Volume per atom, longitudinal speed of sound and elastic constant C13 for a set of crystals of two elements

Here we list volume per atom, longitudinal speed of sound and elastic constant C13 for 13 crystals of two elements. The calculations used HSE06 and were run in the unnamed plane-wave code.

```
crystal  structure  volume per atom (Å³)  longitudinal speed of sound (km/s)  C13 (GPa)
Mn2Al       I4/mmm                11.166                               7.694      167.2
FeSi2       P4/mmm                12.003                               8.965      100.3
Cr2Al       I4/mmm                12.201                               8.055      125.7
Al3Co2       P-3m1                13.157                               7.306       83.6
Al3Rh     P6_3/mmc                15.080                               6.832       48.1
CuAg       WC type                15.110                               3.933       64.5
RuGe2       I4/mcm                15.273                               5.743      106.0
TiAl        P4/mmm                16.020                               7.787       82.4
CoSn        P6/mmm                16.345                               5.421       70.8
Au4W          I4/m                16.925                               3.520      166.6
RhPb     NiAs type                20.313                               3.797       98.9
BaO      NiAs type                20.422                               4.261       32.6
Gd2C          R-3m                23.954                               3.398       17.2
```

The table shows a trend. Where the volume per atom is larger, the longitudinal speed of sound is mostly lower. TiAl is an exception. Its volume per atom is larger than that of Al3Rh (16.020 Å³ against 15.080 Å³). Yet its longitudinal speed of sound is higher: 7.787 km/s against 6.832 km/s. Cr2Al and Mn2Al also break the trend. Volume per atom: 12.201 Å³ for Cr2Al, 11.166 Å³ for Mn2Al. Longitudinal speed of sound: 8.055 km/s for Cr2Al, 7.694 km/s for Mn2Al. So Cr2Al has the larger volume per atom but the higher longitudinal speed of sound. A similar volume per atom does not mean a similar longitudinal speed of sound. Al3Rh and CuAg have 15.080 Å³ and 15.110 Å³, but 6.832 km/s and 3.933 km/s. Of the crystals listed, 5 contain aluminium. On average their longitudinal speed of sound is 7.535 km/s. The other crystals average 4.880 km/s.